Crystals of two elements and their computed density, elastic constant C13 and volume per atom

For 9 crystals of two elements I ran MACE-MPA-0 calculations in MACE. The table shows the resulting density, elastic constant C13 and volume per atom. I didn't compute the mean atomic mass. It is simply worked out from the formula.

```
crystal	structure	density (g/cm³)	mean atomic mass (u)	C13 (GPa)	volume per atom (Å³)
Si9Ge	I-4	2.610	32.54	64	20.70
PdPt3	R-3m	18.407	172.91	171	15.60
Ge5C7	P3m1	5.315	37.27	34	11.64
GaSb	wurtzite	5.350	95.74	25	29.72
CaS2	I4/mmm	2.291	34.73	-3	25.18
Si3Sn	P-4m2	3.514	50.74	59	23.98
BeO	wurtzite	2.937	12.51	73	7.07
Ba2S3	I4_1md	4.104	74.17	27	30.01
V7Co	I4/mmm	6.653	51.94	158	12.96
```

Crystals with a larger volume per atom mostly have a lower elastic constant C13, though not in every case. I'd point to Si9Ge and Ge5C7 as one exception. The volume per atom is 20.70 Å³ for Si9Ge and 11.64 Å³ for Ge5C7, while the elastic constant C13 is 64 GPa for Si9Ge and 34 GPa for Ge5C7, so the elastic constant C13 of Si9Ge is higher despite its larger volume per atom. PdPt3 and BeO break the trend as well. PdPt3 has the larger volume per atom of the two (15.60 Å³ vs. 7.07 Å³), but its elastic constant C13 of 171 GPa is higher than the 73 GPa I get for BeO. Of all the entries, PdPt3 comes out with the highest elastic constant C13 (171 GPa), while the lowest elastic constant C13 belongs to CaS2 (-3 GPa).